## Crystals that contain copper compared by formation energy, density, volume per atom and net spin moment per atom

Listed are 8 crystals that contain copper together with their formation energy, density, volume per atom and net spin moment per atom. The values were calculated in SIESTA with PBEsol.

\begin{tabular}{lrrrr}
\hline
crystal & formation energy (eV/atom) & density (g/cm³) & volume per atom (Å³) & net moment per atom (μB) \\
\hline
RbNaCuBr4 (I-4m2) & -1.12 & 3.361 & 34.69 & 0.0 \\
CrCuS2 (R-3m) & -0.49 & 4.223 & 17.66 & 0.0 \\
Mn2CuSbSe4 (Cm) & -0.15 & 5.331 & 23.79 & 0.0 \\
Cr2CuO3 (C2/m) & -1.31 & 5.983 & 9.97 & 0.2 \\
Co2NiCu (Cm) & 0.11 & 9.368 & 10.64 & 1.0 \\
Co2Cu (C2/m) & 0.11 & 9.371 & 10.72 & 1.0 \\
Co2CuRu (C2/m) & 0.25 & 10.241 & 11.45 & 0.7 \\
CoNiCuPt (Pmmm) & 0.03 & 13.064 & 11.96 & 0.7 \\
\hline
\end{tabular}

At the upper end of the volume per atom values stands RbNaCuBr4, with 34.69 Å³. At the lower end stands Cr2CuO3, with 9.97 Å³. For most pairs of crystals in the table, the one with the larger volume per atom has the smaller net spin moment per atom. Co2Cu and Cr2CuO3 illustrate that the relation is not strict: Co2Cu has the larger volume per atom of the two (10.72 Å³ against 9.97 Å³), yet the larger net spin moment per atom (1.0 μB against 0.2 μB). Averaged over the 4 crystals that contain cobalt, the volume per atom is 11.19 Å³. For the others it is 21.53 Å³.